The following 10 crystals that contain indium are shown with band gaps. The calculations used LAK and were run in VASP. The structures were relaxed with LDA before these calculations. The mean atomic mass was not calculated with the other values. It is taken from the formula.

| crystal | structure | band gap (eV) | mean atomic mass (u) |
|---|---|---|---|
| Al3In3Sb5P | P3m1 | 0.17 | 89 |
| Ga7InSb8 | P3m1 | 0.31 | 99 |
| GaIn3As4 | P-43m | 0.87 | 89 |
| GaIn2As3 | I-4m2 | 0.89 | 87 |
| Ga4InAs5 | R3m | 1.06 | 77 |
| GaInN2 | P3m1 | 1.15 | 53 |
| Ga4InN5 | R3m | 1.46 | 46 |
| Ga7InN8 | P3m1 | 1.65 | 45 |
| YScInN3 | C2/m | 1.67 | 48 |
| AlIn3O6 | R3 | 2.90 | 47 |

Of these crystals, AlIn3O6 has the largest band gap, at 2.90 eV. Al3In3Sb5P has the smallest band gap, at 0.17 eV. The mean atomic mass and the band gap tend to run opposite. A higher mean atomic mass usually comes with a smaller band gap. One exception is YScInN3 against Ga4InN5. YScInN3 has the higher mean atomic mass (48 u against 46 u), but its band gap is larger: 1.67 eV against 1.46 eV.